# Calculated maximum zone-centre phonon frequency without LO shift, mean nearest-neighbour distance, density and shear modulus, crystals of space group Pmm2 that contain palladium

The table below lists the maximum zone-centre phonon frequency without LO shift, mean nearest-neighbour distance, density and shear modulus of 11 crystals of space group Pmm2 that contain palladium, all calculated with PET-OMat-S in UPET 0.3.1.

```
crystal       max. phonon at Γ, no LO shift (cm⁻¹)  mean nearest-neighbour distance (Å)  density (g/cm³)  shear modulus (GPa)
Co6PdRu                                     286.15                               2.4807              9.7                   95
Hf2PdPtSiGe                                 276.75                               2.6341             11.0                   62
Fe3CoNi7Pd                                  274.46                               2.4849              9.0                   92
In2Ni3Pd3Sb2                                274.24                               2.6136              9.0                   28
FeNi4Pd2Pt                                  262.97                               2.5341             11.4                   77
MnCoCu5Pd                                   254.29                               2.5432              9.0                   51
MnFe2Ni3Pd2                                 253.68                               2.5257              9.0                   67
Fe2Ni3Pd2Ru                                 251.26                               2.5272              9.8                   83
Fe3NiPdPt                                   239.92                               2.5475             11.2                   78
Co3Ni2Pd3                                   236.09                               2.5514             10.1                   71
CuPd5Sn2                                    197.57                               2.7659             10.7                   21
```

Of the crystals in the table, Co6PdRu had the highest shear modulus (95 GPa) and CuPd5Sn2 the lowest shear modulus (21 GPa). A higher shear modulus tended to go with a smaller mean nearest-neighbour distance in this table. Fe3NiPdPt and MnFe2Ni3Pd2 were one exception. Although Fe3NiPdPt had the higher shear modulus (78 GPa, against 67 GPa for MnFe2Ni3Pd2), its mean nearest-neighbour distance of 2.5475 Å was larger than the 2.5257 Å of MnFe2Ni3Pd2.

Some of these crystals exist only on paper. Calculations of this kind gave no indication whether all of them can be made.